Table of transverse speed of sound and maximum zone-centre phonon frequency without LO shift for crystals of space group P3m1 that contain lead

Calculations with PET-MAD-S 1.6 in UPET gave the transverse speed of sound and maximum zone-centre phonon frequency without LO shift of 10 crystals of space group P3m1 that contain lead. These values are collected in the table.

| crystal | transverse speed of sound (km/s) | max. phonon at Γ, no LO shift (cm⁻¹) |
|---|---|---|
| SiSn2Pb5 | 1.4 | 296.2 |
| GeSnPb4 | 1.4 | 180.1 |
| SiSn2Pb | 1.7 | 311.9 |
| Pb3TeSeS | 1.7 | 184.1 |
| MgSnPbSe3 | 2.1 | 235.0 |
| Si5Ge6Pb | 2.9 | 401.1 |
| SnPbC2 | 2.9 | 621.7 |
| GePbC2 | 3.2 | 718.3 |
| Sn5PbC6 | 3.3 | 633.3 |
| SiPbC2 | 3.4 | 833.2 |

The transverse speed of sound falls steadily down the group: SiPbC2 3.4 km/s, GePbC2 3.2 km/s, SnPbC2 2.9 km/s. Where the transverse speed of sound is higher, the maximum zone-centre phonon frequency without LO shift is mostly higher too. Pb3TeSeS is an exception. Its transverse speed of sound is higher than that of SiSn2Pb5, 1.7 km/s against 1.4 km/s. Yet its maximum zone-centre phonon frequency without LO shift is lower, 184.1 cm⁻¹ against 296.2 cm⁻¹. The mean transverse speed of sound is 3.2 km/s for the 4 crystals that contain carbon. It is 1.9 km/s for the remaining ones.